### Point defects in crystals that contain aluminium: density of states near the Fermi level and distance to the site's neighbours

All values in the table are calculated. They cover the density of states near the Fermi level and distance to the site's neighbours of 17 point defects in crystals that contain aluminium and come from HISS runs in the unnamed plane-wave code.

```
crystal,crystal structure,defect,DOS within 0.4 eV of the Fermi level (states/eV per atom),mean distance to neighbours (Å)
Ta4AlC3,P6_3/mmc,12.5% Ti,0.20,2.18
Nb2Al3Cu,P6_3/mmc,25% Pd,0.23,2.51
AlP,NiAs type,6.25% Si,0.11,2.57
Al3Ir,P6_3/mmc,12.5% Co,0.16,2.60
MnAl12,Im-3,"Fe-doped, cell of 52 atoms",0.21,2.64
AlNi,CsCl type,"Hf-doped, cell of 32 atoms",0.34,2.70
AlRu,CsCl type,"As-doped, cell of 32 atoms",0.31,2.75
AlCuPt2,P4/mmm,"Sn-doped, cell of 32 atoms",0.18,2.75
Al5Mo,P6_322,"W-doped, cell of 36 atoms",0.14,2.77
Al3Ni2,P-3m1,"Pb-doped, cell of 30 atoms",0.20,2.77
Al,I4/mmm,"Be-doped, cell of 36 atoms",0.30,2.77
TiAl3,I4/mmm,4.17% Hg,0.30,2.80
AlPd,P2_13,"Au-doped, cell of 32 atoms",0.17,2.81
Ba3Al3Ga2,P6_3/mmc,"In-doped, cell of 32 atoms",0.32,2.85
NbAl3,I4/mmm,2.08% In,0.11,2.86
Al2Cu,I4/mcm,6.25% Ni,0.26,2.87
CaAl2Ni3,P6/mmm,"Ba-doped, cell of 36 atoms",0.27,3.25
```

As-doped AlRu and W-doped Al5Mo have nearly the same distance to the site's neighbours (2.75 Å and 2.77 Å) but clearly different densities of states near the Fermi level (0.31 states/eV per atom and 0.14 states/eV per atom). Knowing the distance to the site's neighbours of a crystal here says little about its density of states near the Fermi level.